Computed density of states near the Fermi level and defect formation energy across point defects in crystals that contain mercury

The table lists density of states near the Fermi level and defect formation energy for 11 point defects in crystals that contain mercury. All values were calculated with PBEsol in Quantum ESPRESSO.

| crystal | crystal structure | defect | DOS within 0.4 eV of the Fermi level (states/eV per atom) | defect formation energy (eV) |
|---|---|---|---|---|
| LiHg | R-3m | Hg vacancy, cell of 31 atoms | 0.33 | 0.10 |
| Hg | P6/mmm | Hg vacancy (11-fold site), cell of 26 atoms | 0.26 | 0.20 |
| NaScCdHg | P4mm | Na-on-Cd antisite, cell of 32 atoms | 0.71 | 0.65 |
| HgRu2Si | P4/mmm | Ru vacancy, cell of 31 atoms | 0.84 | 0.70 |
| LaTlHg2 | Heusler | La-on-Hg antisite, cell of 32 atoms | 0.52 | 0.92 |
| Zn4HgAs3 | P4/mmm | As-on-Hg antisite, cell of 32 atoms | 0.24 | 1.08 |
| Ba2CuHgO4 | P4/mmm | Hg vacancy, cell of 31 atoms | 0.27 | 1.52 |
| LaHg2 | P6/mmm | B interstitial, cell of 37 atoms | 0.66 | 2.20 |
| Zr3Hg | Pm-3n | Zr vacancy, cell of 31 atoms | 0.96 | 2.31 |
| CaHg | Cmmm | Ca-on-Hg antisite, +1% biaxial strain in the (110) plane, cell of 32 atoms | 0.62 | 2.64 |
| Al4FeHgS8 | F-43m | Al vacancy, cell of 27 atoms | 0.38 | 4.92 |

Compare density of states near the Fermi level with defect formation energy. No clear pattern emerges in this table. The Zr vacancy in Zr3Hg has the highest density of states near the Fermi level in the table, at 0.96 states/eV per atom. The As-on-Hg antisite in Zn4HgAs3 has the lowest density of states near the Fermi level, at 0.24 states/eV per atom. Each defect is neutral. The energies count atoms as exchanged with the pure elements.